In the following table, 9 crystals that contain antimony are compared by their mean nearest-neighbour distance and band gap. These values come from calculations with mBEEF in VASP. The column with the mean atomic mass follows from the formula alone and is not a calculated result.

```
crystal                mean nearest-neighbour distance (Å)  band gap (eV)  mean atomic mass (u)
InSbF6 (R-3)                                        2.0276          3.752                 43.82
Al2GaSbP2 (Imm2)                                    2.4331          1.241                 51.23
Al2GaSb3 (I-4m2)                                    2.6702          1.065                 81.49
ZnGeSbP (I2_12_12_1)                                2.4465          0.402                 72.69
ScPdSb (half-Heusler)                               2.7355          0.365                 91.05
Al2In4Sb5P (P3m1)                                   2.6745          0.000                 96.08
InAu6Sb (Pmm2)                                      2.8641          0.000                177.30
ZnGeSb2 (I-42d)                                     2.6398          0.000                 95.38
GeSb2Te2Se2 (R-3m)                                  2.8871          0.000                104.18
```

Crystals with a higher mean atomic mass mostly have a smaller band gap, although this is a tendency and not a strict rule. Al2GaSb3 and ZnGeSbP go against this tendency. Al2GaSb3 has the higher mean atomic mass of the two (81.49 u against 72.69 u), but its band gap (1.065 eV) is larger than that of ZnGeSbP (0.402 eV).

It should be kept in mind that these calculations cannot tell whether every one of these crystals can be made. Some of them exist only on paper.